### Crystals of space group I-4 that contain nitrogen: Poisson's ratio, mean nearest-neighbour distance and Young's modulus

For 10 crystals of space group I-4 that contain nitrogen we have calculated the Poisson's ratio, mean nearest-neighbour distance and Young's modulus with PET-OMat-S, using UPET, and the results are collected in the following table. These calculations do not tell us whether every crystal listed can be made. Some of them have so far existed only on paper.

| crystal | Poisson's ratio | mean nearest-neighbour distance (Å) | Young's modulus (GPa) |
|---|---|---|---|
| Al2GaBN4 | 0.225 | 1.739 | 356.7 |
| Si5PbN8 | 0.277 | 1.770 | 285.0 |
| TiSi4GeN8 | 0.279 | 1.773 | 289.9 |
| HfSi4GeN8 | 0.316 | 1.776 | 232.8 |
| ZrSi4GeN8 | 0.331 | 1.777 | 207.8 |
| ScAl2GaN4 | 0.295 | 1.944 | 205.2 |
| Sc2AlGaN4 | 0.323 | 1.977 | 164.1 |
| Hf5GeN8 | 0.368 | 1.980 | 85.8 |
| ZrHf5N8 | 0.405 | 2.058 | 80.3 |
| Zr5HfN8 | 0.411 | 2.070 | 65.3 |

- On the whole, the Young's modulus is lower where the mean nearest-neighbour distance is larger. This is a tendency, not a strict law.
- Exceptions exist, and TiSi4GeN8 and Si5PbN8 provide one. Although TiSi4GeN8 has the larger mean nearest-neighbour distance of the two, 1.773 Å against 1.770 Å, its Young's modulus of 289.9 GPa is higher than that of Si5PbN8, 285.0 GPa.
- The series TiSi4GeN8 1.773 Å, ZrSi4GeN8 1.777 Å, HfSi4GeN8 1.776 Å differs in one element only, which descends through one group of the periodic table. Along it the mean nearest-neighbour distance does not move steadily up or down.